Elastic constant C12 and longitudinal speed of sound across crystals of space group R3 that contain oxygen

For 15 crystals of space group R3 that contain oxygen, we calculated the elastic constant C12 and longitudinal speed of sound with PBE, using the unnamed code, and collect the results here.

| crystal | C12 (GPa) | longitudinal speed of sound (km/s) |
|---|---|---|
| Mg2TiSiO6 | 142.6 | 8.94 |
| MgZnSi2O6 | 141.7 | 8.35 |
| Y2ScAlO6 | 140.4 | 7.39 |
| MgZnSiGeO6 | 140.2 | 7.62 |
| YGaIn2O6 | 137.8 | 5.95 |
| Mg2ZrSiO6 | 136.3 | 7.89 |
| Mg2HfSiO6 | 134.3 | 6.90 |
| LaSc2GaO6 | 133.7 | 6.62 |
| ScAlBi2O6 | 132.7 | 5.37 |
| LaAl3O6 | 125.8 | 7.80 |
| LaSc2AlO6 | 125.7 | 7.08 |
| ZnCdSn2O6 | 121.9 | 5.09 |
| ZnCdGeSnO6 | 114.8 | 4.78 |
| Mg2HfSnO6 | 110.8 | 6.60 |
| HfZn2SnO6 | 92.6 | 5.52 |

In this set, the longitudinal speed of sound is highest for Mg2TiSiO6 (8.94 km/s) and lowest for ZnCdGeSnO6 (4.78 km/s). On the whole, entries whose elastic constant C12 is higher also show a higher longitudinal speed of sound. Compare YGaIn2O6 and LaAl3O6: YGaIn2O6 has the higher elastic constant C12, 137.8 GPa against 125.8 GPa, yet its longitudinal speed of sound of 5.95 km/s is lower than the 7.80 km/s found for LaAl3O6. With almost equal elastic constants C12, 137.8 GPa for YGaIn2O6 and 136.3 GPa for Mg2ZrSiO6, the two still differ clearly in longitudinal speed of sound: 5.95 km/s against 7.89 km/s. The series Mg2TiSiO6 8.94 km/s, Mg2ZrSiO6 7.89 km/s, Mg2HfSiO6 6.90 km/s shows the longitudinal speed of sound going down at each step down the group.